**Crystals that contain selenium, calculated band gaps**

We ran GLLB-SC calculations in GPAW for 9 crystals that contain selenium. The table shows the resulting band gaps. Structure relaxation was done separately, with r2SCAN. The mean atomic mass follows directly from each formula.

```
crystal     structure  band gap (eV)  mean atomic mass (u)
Pb8Se5S3         Pmmm          0.933                134.29
Cd4HgSe5         P3m1          0.650                104.51
Zn2TeSe           R3m          1.120                 84.33
Pb7Te3Se3S         Cm          1.169                150.16
ZrHfSe4        P2_1/m          1.380                 97.60
Zn4TeSe2S        Pmm2          1.741                 72.39
Pb6Te3SeS2         Cm          1.354                147.42
MgZn5Se2S4       P3m1          2.932                 53.12
Mg6Se5S            Cm          5.136                 47.73
```

The largest band gap in the table belongs to Mg6Se5S, at 5.136 eV. The smallest belongs to Cd4HgSe5, at 0.650 eV. In this table, the mean atomic mass tends to drop as the band gap rises.

The tendency does not hold for Pb7Te3Se3S compared with Cd4HgSe5. Pb7Te3Se3S has the larger band gap, 1.169 eV against 0.650 eV. Its mean atomic mass of 150.16 u is still higher than the 104.51 u of Cd4HgSe5. ZrHfSe4 and Pb6Te3SeS2 have nearly the same band gap, 1.380 eV and 1.354 eV. Their mean atomic mass differs clearly: 97.60 u against 147.42 u.